Maximum zone-centre phonon frequency without LO shift and shear modulus across crystals of four elements, calculated values

For 17 crystals of four elements I calculated the maximum zone-centre phonon frequency without LO shift and shear modulus with PET-OMAD-S in UPET. The results are in the table that follows. Mean atomic mass is fixed by the formula, so it is not a result of these calculations.

| crystal | structure | mean atomic mass (u) | max. phonon at Γ, no LO shift (cm⁻¹) | shear modulus (GPa) |
|---|---|---|---|---|
| Al2BAsP2 | I-4m2 | 33.61 | 629 | 48.38 |
| ScAl2InN4 | R-3m | 33.72 | 713 | 140.52 |
| ScAl2InN4 | Cm | 33.72 | 699 | 65.76 |
| Si4GeSn2C5 | Pm | 40.20 | 816 | 104.30 |
| K4ZnAsP | R3m | 46.81 | 397 | 7.25 |
| Al2GaIn2P5 | Cm | 50.82 | 422 | 36.25 |
| Ba2ZrTiO6 | Fm-3m | 50.97 | 764 | 98.89 |
| Al2In3As4N | R3m | 71.21 | 504 | 29.31 |
| VW3Si7Ge | I4mm | 72.64 | 416 | 158.35 |
| Ge4SnSe4S | C2/m | 75.72 | 181 | 30.34 |
| Hf3NbAlSi3 | Pm | 92.45 | 430 | 85.25 |
| LiGaInPt | F-43m | 96.64 | 318 | 18.48 |
| BiSb3Te4S2 | Cm | 114.88 | 230 | 15.36 |
| ZrHfV2W2 | Pmma | 123.21 | 325 | 43.76 |
| Cs2AgBiI6 | P4/mmm | 134.41 | 112 | 8.59 |
| AlTlHgTe4 | I-4 | 134.62 | 313 | 13.65 |
| Sn3Pb3Te5S | Pmmm | 137.32 | 139 | 21.53 |

No crystal in the table exceeds VW3Si7Ge in shear modulus (158.35 GPa), and none falls below K4ZnAsP (7.25 GPa). I see a tendency for the shear modulus to follow the maximum zone-centre phonon frequency without LO shift: where the maximum zone-centre phonon frequency without LO shift is higher, the shear modulus is mostly higher too.

I find that ScAl2InN4 (Cm) and VW3Si7Ge break the tendency. ScAl2InN4 (Cm) has the higher maximum zone-centre phonon frequency without LO shift (699 cm⁻¹ to 416 cm⁻¹), while its shear modulus, 65.76 GPa, is lower than that of VW3Si7Ge, 158.35 GPa. K4ZnAsP and Ge4SnSe4S are a second exception: K4ZnAsP has the higher maximum zone-centre phonon frequency without LO shift (397 cm⁻¹ against 181 cm⁻¹), yet its shear modulus of 7.25 GPa is lower than the 30.34 GPa of Ge4SnSe4S. I compared Al2GaIn2P5 and VW3Si7Ge: the maximum zone-centre phonon frequency without LO shift is 422 cm⁻¹ for Al2GaIn2P5 and 416 cm⁻¹ for VW3Si7Ge, nearly equal, while the shear modulus is 36.25 GPa for Al2GaIn2P5 and 158.35 GPa for VW3Si7Ge.